Below are the distance to the site's neighbours and change in volume per atom of 13 point defects in crystals that contain carbon. All values were calculated at the MACE-MPA-0 level with MACE.

| crystal | crystal structure | defect | mean distance to neighbours (Å) | change in volume (%) |
|---|---|---|---|---|
| Zr4HfCN4 | R3m | 25% P | 2.61 | 8.81 |
| Hf2Ti3CN4 | R-3m | 25% B | 2.31 | 4.09 |
| In2CO | P3m1 | Cl-doped, cell of 36 atoms | 2.66 | 3.17 |
| Zr2Al4C5 | R-3m | 8.33% Sn | 2.20 | 1.88 |
| TiWCN | P3m1 | 25% Ta | 2.21 | 1.51 |
| SiC | wurtzite | 4.17% Au | 2.12 | 1.42 |
| Mg2C | antifluorite | Pb-doped, cell of 48 atoms | 2.50 | 1.33 |
| Si3C | R-3m | N-doped, cell of 32 atoms | 2.04 | 0.32 |
| Hf4TiC5 | R-3m | Sc-doped, cell of 30 atoms | 2.34 | 0.22 |
| KCSN | Pbcm | O-doped, cell of 32 atoms | 1.18 | 0.09 |
| Si4SnC5 | R3m | 20% N | 1.97 | -0.33 |
| GeC | wurtzite | P-doped, cell of 48 atoms | 1.89 | -0.49 |
| TaSiC2 | P6_3mc | 25% N | 1.98 | -1.17 |

On the whole, the distance to the site's neighbours follows the change in volume per atom: where the change in volume per atom is larger, the distance to the site's neighbours is usually larger too. Compare Zr2Al4C5 with 8.33% Sn with Pb-doped Mg2C. The change in volume per atom is 1.88 % for Zr2Al4C5 with 8.33% Sn and 1.33 % for Pb-doped Mg2C, so it is larger for Zr2Al4C5 with 8.33% Sn, yet the distance to the site's neighbours of Zr2Al4C5 with 8.33% Sn, 2.20 Å, is smaller than the 2.50 Å of Pb-doped Mg2C.

Averaged over the 3 crystals that contain hafnium, the change in volume per atom is 4.37 %. For the rest of the table the mean is 0.77 %. TaSiC2 with 25% N shows the smallest change in volume per atom (-1.17 %), and Zr4HfCN4 with 25% P the largest (8.81 %).